Crystals that contain zirconium: elastic constant C12 and Young's modulus

For each of 11 crystals that contain zirconium the table gives elastic constant C12 and Young's modulus from PET-OMat-S calculations run in UPET.

```
crystal	structure	C12 (GPa)	Young's modulus (GPa)
ZrSiO4	F-43m	94	57
Zr3Sn3N8	R3	92	89
ZrRuSi2	P4/mmm	180	93
ZrFe2O4	spinel	122	101
ZrGaIr4	F-43m	199	110
Zr6GeBi2	P-62m	77	118
Zr4Al2CN	P-3m1	75	202
Zr2CrB2	P4/mbm	128	277
ZrCrCN	P4/mmm	145	329
ZrHfMo4N6	R3	186	389
ZrHf3Al4N8	P-3m1	103	390
```

Here the elastic constant C12 gives no clear indication of the Young's modulus. Mean Young's modulus: 280 GPa for the 5 crystals that contain nitrogen, 126 GPa for the remaining ones.